For 7 films with (001) faces, density of states near the Fermi level and maximum atomic spin moment were calculated with PBEsol using Quantum ESPRESSO. The results are given below.

\begin{tabular}{lrrrr}
\hline
crystal & crystal structure & film & DOS within 0.2 eV of the Fermi level (states/eV per atom) & max. spin moment of an atom (μB) \\
\hline
NiAu(001) & C2/m & 12.9 Å & 1.3 & 0.575 \\
MnO(001) & – & 11 Å, Mn at the surface & 0.4 & 3.967 \\
Fe(001) & bcc & 12.6 Å & 1.1 & 2.896 \\
Co(001) & fcc & 8.7 Å & 1.2 & 1.887 \\
LaMnSi2(001) & Cmcm & 6.0 Å & 0.6 & 2.690 \\
FeNi(001) & Pmma & 17.2 Å & 0.8 & 2.845 \\
Ni(001) & fcc & 3.5 Å & 1.7 & 0.743 \\
\hline
\end{tabular}

The highest density of states near the Fermi level in the table belongs to Ni(001) (1.7 states/eV per atom), the lowest to MnO(001) (0.4 states/eV per atom). A larger maximum atomic spin moment is mostly accompanied by a lower density of states near the Fermi level. Fe(001) and LaMnSi2(001) deviate from this tendency. Fe(001) has the larger maximum atomic spin moment of the two (2.896 μB against 2.690 μB), yet its density of states near the Fermi level is higher than that of LaMnSi2(001) (1.1 states/eV per atom against 0.6 states/eV per atom). Of the crystals in the table, 3 contain nickel. Their mean density of states near the Fermi level is 1.3 states/eV per atom, compared with 0.8 states/eV per atom for the others.